## Table of formation energy and transverse speed of sound for crystals of three elements

Below you'll find 16 crystals of three elements with their formation energy and transverse speed of sound. These are calculated values. The method was r2SCAN, run in the unnamed code.

| crystal | structure | formation energy (eV/atom) | transverse speed of sound (km/s) |
|---|---|---|---|
| YScO3 | Pnma | −3.8678 | 4.26 |
| CaMnF6 | Fm-3m | −3.2865 | 3.13 |
| NbPO5 | P4/nmm | −2.6924 | 3.91 |
| AlGa3O6 | R3 | −2.3749 | 4.43 |
| TaIrO4 | Cmmm | −2.0140 | 2.36 |
| Hf2CO | P-3m1 | −1.8664 | 3.12 |
| AlGaO3 | cubic perovskite | −1.6882 | 3.88 |
| Cs2WCl6 | Fm-3m | −1.6182 | 1.25 |
| Sc4Al3Ru | Im-3m | −0.5547 | 3.90 |
| Al5Sb4As | I-4 | −0.3313 | 2.89 |
| Ti3Al2Mo3 | R32 | −0.2896 | 3.12 |
| Y4InCu3 | Im-3m | −0.2894 | 2.54 |
| CdSnAs2 | I-42d | −0.2058 | 2.14 |
| Ti6AlNi | Pm-3 | −0.2020 | 2.63 |
| Ge3Se2S | Immm | −0.1360 | 3.00 |
| PdSiGe | I-4m2 | 0.1104 | 1.01 |

Transverse speed of sound and formation energy mostly move in opposite directions. Where the transverse speed of sound is higher, the formation energy is usually lower. Ge3Se2S and Cs2WCl6 go against this. Ge3Se2S has the higher transverse speed of sound, 3.00 km/s against 1.25 km/s. Yet its formation energy is higher, −0.1360 eV/atom against −1.6182 eV/atom. For transverse speed of sound, AlGa3O6 is at the top with 4.43 km/s. PdSiGe is at the bottom with 1.01 km/s.